# Calculated shear modulus, transverse speed of sound and band gap of crystals that contain cadmium

This table shows the shear modulus, transverse speed of sound and band gap of 8 crystals that contain cadmium. None of the values is measured: all were calculated in CP2K with LDA.

| crystal | shear modulus (GPa) | transverse speed of sound (km/s) | band gap (eV) |
|---|---|---|---|
| Zn2CdSeS2 (I-4m2) | 27.67 | 2.36 | 1.2 |
| CdS (wurtzite) | 17.96 | 1.91 | 0.9 |
| ZnCd2Se3 (Imm2) | 20.39 | 1.89 | 0.5 |
| ZnCdTeSe (Pmm2) | 20.67 | 1.88 | 0.5 |
| ZnCdTe2 (R3m) | 19.51 | 1.82 | 0.8 |
| CaCd3 (Cu3Au type) | 20.76 | 1.74 | 0.0 |
| Cd2Hg2SeS3 (P3m1) | 16.35 | 1.58 | 0.0 |
| CdHgTeS (Pmm2) | 14.38 | 1.46 | 0.0 |

There is a tendency in the table for the band gap to be larger where the transverse speed of sound is higher. We should not read too much into this tendency. For ZnCd2Se3 the transverse speed of sound is 1.89 km/s and for ZnCdTe2 it is 1.82 km/s, so ZnCd2Se3 has the higher transverse speed of sound. Its band gap, however, is smaller, at 0.5 eV against 0.8 eV. On average, the band gap is 0.8 eV for the 4 crystals that contain zinc and 0.2 eV for the rest. Measured band gaps are usually larger than those calculated with LDA.